This table covers layer spacing, maximum atomic spin moment and electron affinity for 10 sheets that contain chlorine. The numbers come from calculations. They were run in VASP with rev-vdW-DF2.

```
crystal	form	layer spacing (Å)	max. spin moment of an atom (μB)	electron affinity (eV)
MnCl2	2 layers	5.85	4.44	4.9
ScFeCl6	2 layers	5.84	3.83	6.9
FeCl3	2 layers	5.80	3.83	7.0
TiCrCl6	2 layers	5.81	2.99	5.3
CoCl2	turned 180°, Cl over a deeper Cl	5.75	2.48	6.3
Ag2ReCl6	2 layers	5.47	2.27	5.7
NiCl2O8	2 layers	7.35	1.58	6.7
Ni2BrCl3	2 layers	5.89	1.43	5.7
NiCl2	2 layers	5.71	1.42	5.7
MoCl3	2 layers	6.09	0.80	5.1
```

There is no clear trend between the electron affinity and the layer spacing. High and low values are mixed.